Table of calculated formation energy, density and lattice parameter a: crystals of space group P-4 that contain oxygen

Below are 14 crystals of space group P-4 that contain oxygen, each with its formation energy, density and lattice parameter a as calculated with MACE-MPA-0 in MACE.

| crystal | formation energy (eV/atom) | density (g/cm³) | a (Å) |
|---|---|---|---|
| TiSi3O8 | -3.0012 | 2.08 | 5.187 |
| ScGaP2O8 | -2.6530 | 2.34 | 5.263 |
| Si3GeO8 | -2.6759 | 2.47 | 5.062 |
| Si3SnO8 | -2.5813 | 2.70 | 5.111 |
| ScGaN2O8 | -1.0377 | 2.97 | 4.711 |
| HfSi3O8 | -3.0614 | 3.02 | 5.217 |
| La2Y2Sc3AlO12 | -3.5244 | 5.40 | 5.589 |
| Ba2Ca2HfTi3O12 | -3.2816 | 5.65 | 5.624 |
| La2Y2ScAl3O12 | -3.4600 | 5.67 | 5.413 |
| SrCa3Ti2Pb2O12 | -2.5236 | 5.73 | 5.662 |
| Sr3CaTi2Pb2O12 | -2.5409 | 6.17 | 5.713 |
| SrCa3Hf2Sn2O12 | -2.9419 | 6.22 | 5.685 |
| Sr3CaHf2Sn2O12 | -2.9638 | 6.65 | 5.736 |
| Ba2Ca2Hf3TiO12 | -3.4213 | 6.91 | 5.731 |

Crystals with a higher density mostly have a larger lattice parameter a as well. The tendency does not hold between ScGaN2O8 and TiSi3O8: the density is 2.97 g/cm³ for ScGaN2O8 and 2.08 g/cm³ for TiSi3O8, but the lattice parameter a is 4.711 Å for ScGaN2O8 and 5.187 Å for TiSi3O8, so ScGaN2O8 has the smaller lattice parameter a. Averaged over the 6 crystals that contain calcium, the lattice parameter a is 5.692 Å, compared with 5.194 Å for the rest. The largest lattice parameter a belongs to Sr3CaHf2Sn2O12 (5.736 Å), the smallest to ScGaN2O8 (4.711 Å).